The table below lists the formation energy and volume per atom of 11 crystals that contain zirconium, all calculated with PBE in VASP.

```
crystal              formation energy (eV/atom)  volume per atom (Å³)
ZrSn3O8 (P-4m2)                          −2.043                 14.37
Sr3Zr2PbO9 (P4/mmm)                      −2.716                 14.90
Zr2NbNiSi4 (Pm)                          −0.592                 15.89
ZrHfWMo3 (R3m)                           −0.154                 18.32
Zr2CoSi2 (C2/m)                          −0.905                 16.06
Y3ZrFe14B6 (P6/mmm)                      −0.300                 11.90
Zr3TiN4 (P4/mmm)                         −1.712                 11.60
Mg2ZrHfSi2 (P-3m1)                       −0.226                 18.03
ZrInCoAu (P4mm)                          −0.267                 18.24
ZrTiGe2O8 (P-42m)                        −2.241                 10.62
ZrTiSi2Ge2 (C2)                          −0.476                 16.40
```

Crystals with a higher formation energy tend to have a larger volume per atom as well, though there are exceptions. Counterexample: Y3ZrFe14B6, formation energy −0.300 eV/atom, volume per atom 11.90 Å³, against Zr2CoSi2, formation energy −0.905 eV/atom, volume per atom 16.06 Å³. The formation energy is higher for Y3ZrFe14B6, the volume per atom smaller. Of all entries, ZrHfWMo3 has the largest volume per atom at 18.32 Å³, and ZrTiGe2O8 has the smallest volume per atom at 10.62 Å³. Whether every one of these crystals can be synthesised is not something these calculations answer, and a few are purely hypothetical.